# Band gap and effective electron mass of crystals that contain oxygen from calculation

Calculations with PBE in CP2K supply the band gap and effective electron mass of the 8 crystals that contain oxygen gathered in the following table. Prior to the calculations, PBEsol was used to relax the crystal structures.

| crystal | structure | band gap (eV) | electron mass (mₑ) |
|---|---|---|---|
| Mg4ZnO5 | I4/m | 3.201 | 0.323 |
| ScIn3Si4O14 | C2 | 3.258 | 0.417 |
| CsLiH2O2 | Pm | 3.058 | 0.510 |
| Ca3AsPO8 | R3m | 4.295 | 0.527 |
| Li2NbBiO6 | R-3 | 1.495 | 0.674 |
| LiAgCO3 | P2_1 | 1.956 | 0.906 |
| Y2TeO2 | I4/mmm | 1.058 | 1.945 |
| Mn3CrAgO8 | C2/m | 0.318 | 2.245 |

Of the crystals listed, Ca3AsPO8 has the largest band gap, 4.295 eV, and Mn3CrAgO8 the smallest, 0.318 eV. Crystals with a larger band gap mostly have a smaller effective electron mass. Against this tendency, Ca3AsPO8 has a larger band gap than Mg4ZnO5 (4.295 eV against 3.201 eV) but a larger effective electron mass (0.527 mₑ against 0.323 mₑ).